# Calculated density of states near the Fermi level and work function of films that contain palladium

This memo collects calculated density of states near the Fermi level and work function for 12 films that contain palladium. The calculations were run with r2SCAN in VASP. All calculations used structures that had been relaxed beforehand with PBE.

| crystal | crystal structure | film | DOS within 0.2 eV of the Fermi level (states/eV per atom) | work function (eV) |
|---|---|---|---|---|
| Al2AgPd(110) | Heusler | 11.1 Å | 0.3 | 4.65 |
| AuPd(100) | P4/nmm | 5.7 Å | 1.1 | 5.20 |
| Pd2Rh(0001) | CdI2 type | 13.5 Å | 2.0 | 5.06 |
| CoNi3Pd2(010) | Amm2 | 3.7 Å | 1.0 | 4.86 |
| BaPd2As2(100) | I4/mmm | 9.0 Å | 0.4 | 3.74 |
| PdSbTe(001) | P2_13 | 13.3 Å | 0.4 | 4.70 |
| AgAu2Pd(11-20) | P-6m2 | 8.7 Å | 0.5 | 4.74 |
| PdIr4(100) | C2/m | 11.9 Å | 1.1 | 5.38 |
| NiPdSiGe(110) | Pmm2 | 9.4 Å | 0.3 | 4.74 |
| LiPd2Sb(110) | Heusler | 6.8 Å | 0.3 | 4.25 |
| NiPdGe(010) | Amm2 | 11.1 Å | 0.4 | 4.69 |
| PdTeSe(010) | P2_1/c | 6.4 Å | 0.4 | 5.13 |

The density of states near the Fermi level and the work function mostly move in the same direction. A crystal with a higher density of states near the Fermi level usually also has a larger work function. Comparing BaPd2As2(100) with NiPdSiGe(110) shows an exception. The density of states near the Fermi level of BaPd2As2(100) is higher (0.4 states/eV per atom against 0.3 states/eV per atom), while its work function is smaller (3.74 eV against 4.74 eV). Of the crystals in the table, PdIr4(100) has the largest work function, at 5.38 eV, and BaPd2As2(100) has the smallest, at 3.74 eV.